## Calculated minimum direct gap and effective hole mass for crystals of three elements

The table below lists 14 crystals of three elements with their minimum direct gap and effective hole mass. All of these values come from LAK calculations run in VASP. One thing to keep in mind is that the structures were relaxed with PBEsol before these calculations were done.

| crystal | minimum direct gap (eV) | hole mass (mₑ) |
|---|---|---|
| SrTiO3 (I4/m) | 3.3 | 2.2 |
| Al4Bi2O9 (Pbam) | 3.3 | 1.8 |
| PbTiO3 (cubic perovskite) | 2.2 | 0.5 |
| HfSiC2 (P6_3mc) | 1.6 | 1.2 |
| NbVO5 (Cm) | 2.4 | 2.1 |
| InTl2I3 (Cmmm) | 1.9 | 0.4 |
| LiTeH (Pmc2_1) | 2.4 | 0.6 |
| Zr2Se3S (C2) | 2.1 | 2.5 |
| SnSiO4 (P2) | 2.9 | 6.1 |
| GaCuTe2 (I-42d) | 1.0 | 0.2 |
| YAlO3 (Imma) | 5.1 | 1.0 |
| YSc5N6 (P2/m) | 0.5 | 0.4 |
| Au2GeO2 (C2/c) | 1.3 | 0.5 |
| Hf4TeSe7 (Cm) | 0.5 | 0.3 |

- As a rough pattern, crystals with a larger minimum direct gap also tend to have a larger effective hole mass, though not every pair follows it.
- One pair that breaks the pattern is YAlO3 and Zr2Se3S. The minimum direct gap of YAlO3 is 5.1 eV and that of Zr2Se3S is 2.1 eV, yet the effective hole mass of YAlO3, 1.0 mₑ, is smaller than the 2.5 mₑ of Zr2Se3S.
- Look also at PbTiO3 and HfSiC2. Here PbTiO3 has the larger minimum direct gap, 2.2 eV against 1.6 eV, while its effective hole mass, at 0.5 mₑ, is smaller than that of HfSiC2, which is 1.2 mₑ.
- A quick split helps here: the 7 crystals that contain oxygen come to 2.9 eV in mean minimum direct gap, the others to 1.4 eV.